Lattice parameter a, formation energy and minimum direct gap of crystals of space group P4/nmm

We calculated the lattice parameter a, formation energy and minimum direct gap for 11 crystals of space group P4/nmm, using rev-vdW-DF2 in VASP 6.6.1, and collected the results in the table that follows. The mean atomic mass column is different from the others, since it comes straight from the formula rather than from any calculation.

```json
[
  {"crystal": "MgSn2S3", "mean atomic mass (u)": 59.7, "a (Å)": 4.9226, "formation energy (eV/atom)": -0.6995, "minimum direct gap (eV)": 0.742},
  {"crystal": "ZnPtO2", "mean atomic mass (u)": 73.1, "a (Å)": 4.0010, "formation energy (eV/atom)": -0.6385, "minimum direct gap (eV)": 0.811},
  {"crystal": "Sn2PbO3", "mean atomic mass (u)": 82.1, "a (Å)": 3.8986, "formation energy (eV/atom)": -1.3747, "minimum direct gap (eV)": 1.428},
  {"crystal": "BaSnO2", "mean atomic mass (u)": 72.0, "a (Å)": 4.3694, "formation energy (eV/atom)": -1.8931, "minimum direct gap (eV)": 2.316},
  {"crystal": "RbLiSe", "mean atomic mass (u)": 57.1, "a (Å)": 4.5883, "formation energy (eV/atom)": -1.2515, "minimum direct gap (eV)": 2.376},
  {"crystal": "BiClO", "mean atomic mass (u)": 86.8, "a (Å)": 3.9133, "formation energy (eV/atom)": -1.4644, "minimum direct gap (eV)": 2.914},
  {"crystal": "CaSnCl4", "mean atomic mass (u)": 50.1, "a (Å)": 5.3294, "formation energy (eV/atom)": -1.6915, "minimum direct gap (eV)": 3.135},
  {"crystal": "CaGeCl4", "mean atomic mass (u)": 42.4, "a (Å)": 5.1094, "formation energy (eV/atom)": -1.5885, "minimum direct gap (eV)": 3.229},
  {"crystal": "CaPbCl4", "mean atomic mass (u)": 64.8, "a (Å)": 5.4064, "formation energy (eV/atom)": -1.7282, "minimum direct gap (eV)": 3.292},
  {"crystal": "SnPbF4", "mean atomic mass (u)": 67.0, "a (Å)": 4.3685, "formation energy (eV/atom)": -2.4148, "minimum direct gap (eV)": 3.433},
  {"crystal": "SrSnF4", "mean atomic mass (u)": 47.1, "a (Å)": 4.3135, "formation energy (eV/atom)": -3.2073, "minimum direct gap (eV)": 3.651}
]
```

Looking across the table, a higher formation energy tends to come with a smaller minimum direct gap. The tendency does not hold for every pair. CaGeCl4 has the higher formation energy (-1.5885 eV/atom against -1.8931 eV/atom for BaSnO2), yet its minimum direct gap of 3.229 eV is larger than that of BaSnO2, at 2.316 eV.

SrSnF4 comes out with the largest minimum direct gap in the table, 3.651 eV, while MgSn2S3 has the smallest, 0.742 eV. In CaGeCl4 3.229 eV, CaSnCl4 3.135 eV, CaPbCl4 3.292 eV, one element steps down its group while the rest stay put, and the minimum direct gap goes up at some steps and down at others.